The values in the following table are the effective electron mass, elastic constant C12 and lattice parameter a of 7 crystals of space group R3 that contain oxygen. I obtained them from r2SCAN calculations carried out in the unnamed plane-wave code.

| crystal | electron mass (mₑ) | C12 (GPa) | a (Å) |
|---|---|---|---|
| Zn2SiSnO6 | 0.28 | 178 | 5.0610 |
| ScAl2GaO6 | 0.50 | 174 | 4.9483 |
| ScGa2InO6 | 0.32 | 171 | 5.1825 |
| Al3InO6 | 0.39 | 169 | 4.9520 |
| MgHf2ZnO6 | 0.44 | 152 | 5.3164 |
| MgZnSn2O6 | 0.27 | 142 | 5.2797 |
| Lu2MgHfO6 | 0.47 | 136 | 5.4682 |

I find the largest effective electron mass for ScAl2GaO6 and the smallest for MgZnSn2O6, at 0.50 mₑ and 0.27 mₑ respectively. Sorting the crystals by effective electron mass brings no clear order into their lattice parameter a. A mean effective electron mass of 0.33 mₑ for the 3 crystals that contain zinc stands against a mean of 0.42 mₑ for all others.